For 8 crystals of space group P-3m1 that contain oxygen, the table gives density and band gap. Everything in it was computed with PBE+D3(BJ) in GPAW.

```
crystal    density (g/cm³)  band gap (eV)
MgH2O2                2.44            4.5
ZrP2H2O6              2.97            4.3
ZrSb2H2O6             4.30            3.1
ZrV2H2O6              3.00            2.6
ZrRe2O8               5.39            0.0
CdCu2SnO4             6.78            0.0
Al2SiPbO6             5.54            0.0
Al2SnPbO6             6.46            0.0
```

At the top end for density is CdCu2SnO4 with 6.78 g/cm³. At the bottom is MgH2O2 with 2.44 g/cm³. Crystals with a higher density mostly have a smaller band gap, though not in every case.

ZrSb2H2O6 and ZrV2H2O6 go against it. The density of ZrSb2H2O6 is higher than that of ZrV2H2O6 (4.30 g/cm³ and 3.00 g/cm³), but the band gap of ZrSb2H2O6 is larger: 3.1 eV compared with 2.6 eV. The mean density is 3.18 g/cm³ among the 4 crystals that contain hydrogen and 6.04 g/cm³ among the remaining ones.